For 6 crystals of four elements I calculated the formation energy and Fermi velocity with PBE, running the calculations in VASP. The results are in the table that follows.

| crystal | formation energy (eV/atom) | mean Fermi velocity (×10⁵ m/s) |
|---|---|---|
| SrGeCO (P3m1) | 0.11 | 1.977 |
| CaLiAlHg (F-43m) | -0.26 | 5.030 |
| HfAlSiC (R3m) | -0.28 | 5.120 |
| GaNiCuPd (F-43m) | -0.32 | 5.531 |
| ZrVSnC (Pmm2) | 0.58 | 2.619 |
| AlCuAgPt (Pmmm) | -0.36 | 6.993 |

Of all the crystals here, ZrVSnC has the highest formation energy (0.58 eV/atom), while AlCuAgPt has the lowest (-0.36 eV/atom). On the whole, the Fermi velocity is lower where the formation energy is higher, though not in every case. The tendency does not hold for ZrVSnC and SrGeCO. The formation energy of ZrVSnC is 0.58 eV/atom and that of SrGeCO is 0.11 eV/atom, but the Fermi velocity of ZrVSnC, 2.619 ×10⁵ m/s, is higher than the 1.977 ×10⁵ m/s of SrGeCO. The 3 crystals that contain carbon have a mean formation energy of 0.14 eV/atom, the others one of -0.31 eV/atom.